Mean nearest-neighbour distance and net spin moment per atom across films with (100) faces

Below are calculated mean nearest-neighbour distance and net spin moment per atom for 12 films with (100) faces. Method: PBEsol, program: Quantum ESPRESSO 7.5.

<table>
<tr><th>crystal</th><th>crystal structure</th><th>film</th><th>mean nearest-neighbour distance (Å)</th><th>net moment per atom (μB)</th></tr>
<tr><td>Li2CrF6(100)</td><td>P4_2/mnm</td><td>4.6 Å</td><td>1.750</td><td>0.222</td></tr>
<tr><td>BaNbMnAs2(100)</td><td>I-4m2</td><td>4.0 Å</td><td>2.603</td><td>0.384</td></tr>
<tr><td>SrFePdGe2(100)</td><td>I-4m2</td><td>4.2 Å</td><td>2.536</td><td>0.436</td></tr>
<tr><td>MnCoB2(100)</td><td>Pmn2_1</td><td>9.0 Å</td><td>1.933</td><td>0.508</td></tr>
<tr><td>AlFeF5(100)</td><td>Immm</td><td>7.2 Å</td><td>1.804</td><td>0.571</td></tr>
<tr><td>CrO2(100)</td><td>–</td><td>9 Å, O at the surface</td><td>1.824</td><td>0.667</td></tr>
<tr><td>CsCrCl3(100)</td><td>C2/m</td><td>12.4 Å</td><td>2.596</td><td>0.800</td></tr>
<tr><td>CoF2(100)</td><td>rutile</td><td>9.2 Å</td><td>1.961</td><td>1.000</td></tr>
<tr><td>FeNi3(100)</td><td>I4/mmm</td><td>5.2 Å</td><td>2.426</td><td>1.260</td></tr>
<tr><td>MnCoSi(100)</td><td>Pnma</td><td>8.4 Å</td><td>2.283</td><td>1.305</td></tr>
<tr><td>FeCo(100)</td><td>Cmmm</td><td>8.4 Å</td><td>2.362</td><td>2.244</td></tr>
<tr><td>Mn2CrSe3(100)</td><td>Immm</td><td>3.7 Å</td><td>2.470</td><td>2.264</td></tr>
</table>

BaNbMnAs2(100) has the largest mean nearest-neighbour distance in the table at 2.603 Å, and Li2CrF6(100) the smallest at 1.750 Å. Within this table, knowing the mean nearest-neighbour distance doesn't help much in guessing the net spin moment per atom.